### Computed defect formation energy, maximum shift of a host atom and outward shift of the neighbours for point defects in crystals that contain germanium

In a series of UPET 0.3.1 calculations with PET-OMat-S, the defect formation energy, maximum shift of a host atom and outward shift of the neighbours were determined for 8 point defects in crystals that contain germanium, and the table summarizes the outcome.

| crystal | crystal structure | defect | defect formation energy (eV) | max. shift of a host atom (Å) | mean outward shift of neighbours (Å) |
|---|---|---|---|---|---|
| Si5Ge2 | R3m | Si vacancy (site 1 of 10), cell of 41 atoms | 2.747 | 0.26 | -0.24 |
| GeSb2Te4 | – | Ge vacancy, sheet, cell of 27 atoms | 1.142 | 0.28 | -0.21 |
| SiGe | Cmc2_1 | Si vacancy, +2.4% biaxial strain in the (10-10) plane, cell of 31 atoms | 2.786 | 0.26 | -0.14 |
| SiGe15 | P3m1 | Si-on-Ge antisite (site 4 of 15), cell of 48 atoms | -0.057 | 0.05 | -0.05 |
| SiGe3 | P3m1 | Si-on-Ge antisite (next to 3 Ge and 1 Si), cell of 36 atoms | -0.076 | 0.05 | -0.04 |
| Si3Ge3N8 | P3 | N vacancy (site 3 of 8), cell of 27 atoms | 4.813 | 0.10 | 0.01 |
| Mg2Ge | antifluorite | Ge-on-Mg antisite, cell of 24 atoms | 2.033 | 0.03 | 0.03 |
| Hf4Co7Ge6 | Im-3m | Hf-on-Co antisite (6-fold site), cell of 34 atoms | 1.315 | 0.10 | 0.10 |

The maximum shift of a host atom of the Ge vacancy in GeSb2Te4, 0.28 Å, is the largest in the set, whereas that of the Ge-on-Mg antisite in Mg2Ge, 0.03 Å, is the smallest. On the whole, the maximum shift of a host atom is smaller where the outward shift of the neighbours is larger, even if not every pair of crystals follows this pattern. An exception to the trend appears when the N vacancy in Si3Ge3N8 is compared with the Si-on-Ge antisite in SiGe15. The outward shift of the neighbours of the N vacancy in Si3Ge3N8, 0.01 Å, is larger than that of the Si-on-Ge antisite in SiGe15, -0.05 Å, and still its maximum shift of a host atom is larger, 0.10 Å against 0.05 Å. The defects are neutral, and their energies refer to atoms exchanged with the pure elements.